Results for sheets that contain selenium: ionisation energy, minimum direct gap and electron affinity

For 15 sheets that contain selenium, ionisation energy, minimum direct gap and electron affinity were calculated with r2SCAN+rVV10 in VASP. The table sums up what came out. All structures used here come from an earlier relaxation with r2SCAN+D3(BJ).

\begin{tabular}{lrrrr}
\hline
crystal & form & ionisation energy (eV) & minimum direct gap (eV) & electron affinity (eV) \\
\hline
Sb4Te5Se & 2 layers & 4.91 & 0.582 & 4.4 \\
HfTiSe2S2 & 3 layers & 5.88 & 0.304 & 5.6 \\
HfSnSe2S2 & single layer & 6.48 & 1.273 & 6.2 \\
HfTeSe & single layer & 4.97 & 0.985 & 4.7 \\
MoSe2 & 3 layers & 5.25 & 1.522 & 4.1 \\
MoSeS & single layer & 5.82 & 1.688 & 4.1 \\
GaSe & 3 layers & 5.56 & 1.834 & 3.7 \\
ZrHf4Se10 & 2 layers & 5.90 & 0.837 & 5.1 \\
Nb2SeS3Br4 & 2 layers & 5.78 & 1.551 & 4.2 \\
Zr3Se2S4 & 2 layers & 6.46 & 1.613 & 5.3 \\
As2Se3 & single layer & 5.22 & 1.046 & 4.4 \\
Hf2TiSe6 & 2 layers & 5.69 & 0.299 & 5.4 \\
GeSnSe4 & 2 layers & 6.07 & 0.622 & 5.7 \\
ZrHf3Se3S5 & 2 layers & 6.24 & 1.087 & 5.2 \\
ZrHfSe3S & single layer & 6.06 & 0.951 & 5.2 \\
\hline
\end{tabular}

In most cases a larger electron affinity goes along with a higher ionisation energy. The trend breaks for HfTeSe and MoSeS. With 4.7 eV against 4.1 eV, the electron affinity of HfTeSe is larger, while its ionisation energy of 4.97 eV is lower than the 5.82 eV of MoSeS. The ionisation energy is highest for HfSnSe2S2, at 6.48 eV, and lowest for Sb4Te5Se, at 4.91 eV. The 7 crystals that contain sulfur have a mean ionisation energy of 6.10 eV, against 5.45 eV for the rest.